Listed below are 7 films that contain thorium together with their work function and density of states near the Fermi level, as calculated with PBEsol using the unnamed plane-wave code.

| crystal | crystal structure | film | work function (eV) | DOS within 0.2 eV of the Fermi level (states/eV per atom) |
|---|---|---|---|---|
| ThFe2Si2(100) | I4/mmm | 8.0 Å | 4.33 | 1.038 |
| ThAgPO(100) | – | 8 Å, Th at the surface | 3.28 | 0.132 |
| Th3Ge2(101) | P4/mbm | 7.3 Å | 3.34 | 0.916 |
| ThPb(11-20) | – | 9 Å, Pb at the surface | 3.31 | 0.879 |
| ThPd2H2(11-20) | P6/mmm | 4.6 Å | 4.51 | 0.479 |
| Th2Al(101) | I4/mcm | 13.5 Å | 3.32 | 1.184 |
| Th3In4Hg2(11-20) | – | 7 Å, In at the surface | 4.00 | 1.058 |

Among these crystals, Th2Al(101) has the highest density of states near the Fermi level, at 1.184 states/eV per atom, and ThAgPO(100) the lowest, at 0.132 states/eV per atom. The values in the table reveal no clear connection between density of states near the Fermi level and work function.